For 14 crystals with the rock-salt structure we have calculated the density and lattice parameter a with PBEsol+D3(BJ), using VASP 6.6.1, and the results are collected in the following table. Unlike the other columns, the mean atomic mass is not calculated but follows from the formula alone.

| crystal | density (g/cm³) | mean atomic mass (u) | a (Å) |
|---|---|---|---|
| LaTe | 7.1 | 133.3 | 6.31 |
| InTe | 7.2 | 121.2 | 6.08 |
| InAs | 7.2 | 94.9 | 5.59 |
| CdSe | 7.4 | 95.7 | 5.57 |
| InP | 6.2 | 72.9 | 5.40 |
| CdS | 6.3 | 72.2 | 5.35 |
| SrO | 5.2 | 51.8 | 5.09 |
| NbSi | 6.3 | 60.5 | 5.04 |
| LiCl | 2.3 | 21.2 | 4.97 |
| CaO | 3.5 | 28.0 | 4.73 |
| CdO | 8.4 | 64.2 | 4.67 |
| MnO | 5.3 | 35.5 | 4.45 |
| FeO | 6.3 | 35.9 | 4.23 |
| GaN | 7.5 | 41.9 | 4.19 |

The lattice parameter a spans a range from 4.19 Å for GaN up to 6.31 Å for LaTe. A higher mean atomic mass mostly goes together with a larger lattice parameter a in this table, although some crystals depart from this. One departure from the rule is found in GaN, whose mean atomic mass of 41.9 u is higher than the 21.2 u of LiCl, while its lattice parameter a of 4.19 Å is smaller than the 4.97 Å of LiCl. It is useful to split the table. The 5 crystals that contain oxygen average 4.63 Å in lattice parameter a, while the others average 5.39 Å.